The table below lists the formation energy, mean nearest-neighbour distance and net spin moment per atom of 11 crystals of four elements, all calculated with PBEsol in the unnamed code.

| crystal | formation energy (eV/atom) | mean nearest-neighbour distance (Å) | net moment per atom (μB) |
|---|---|---|---|
| VCr2As2I2 (C2/m) | -0.0160 | 2.5459 | 1.262 |
| AlInCoNi (I4/mmm) | -0.2434 | 2.5738 | 0.158 |
| Mg2CuHg3O6 (C2/m) | -1.1630 | 2.0115 | 0.083 |
| MnGaCu2Te4 (I-4) | -0.1092 | 2.5573 | 0.500 |
| Ca2LiRuO6 (I4/m) | -1.9462 | 1.9859 | 0.072 |
| Mn2PtRuP2 (Pmn2_1) | -0.4762 | 2.3210 | 1.007 |
| MgCoHg2O4 (Cm) | -0.8799 | 2.0122 | 0.000 |
| TiFeCoO5 (Amm2) | -1.8293 | 1.8650 | 0.000 |
| MnFe3Ni2Pt2 (Pmmm) | -0.0638 | 2.5401 | 1.700 |
| HfRuPb2O6 (P4/mmm) | -1.7414 | 2.1555 | 0.122 |
| ScAl2RuO6 (R3) | -2.5229 | 1.9031 | 0.100 |

The largest mean nearest-neighbour distance belongs to AlInCoNi (2.5738 Å), while TiFeCoO5 has the smallest (1.8650 Å). As a rule of thumb, the mean nearest-neighbour distance follows the formation energy here. A crystal whose formation energy is higher mostly has a mean nearest-neighbour distance that is larger. One exception is VCr2As2I2. Its formation energy of -0.0160 eV/atom is higher than the -0.2434 eV/atom of AlInCoNi, but its mean nearest-neighbour distance, at 2.5459 Å, is smaller than that of AlInCoNi, at 2.5738 Å.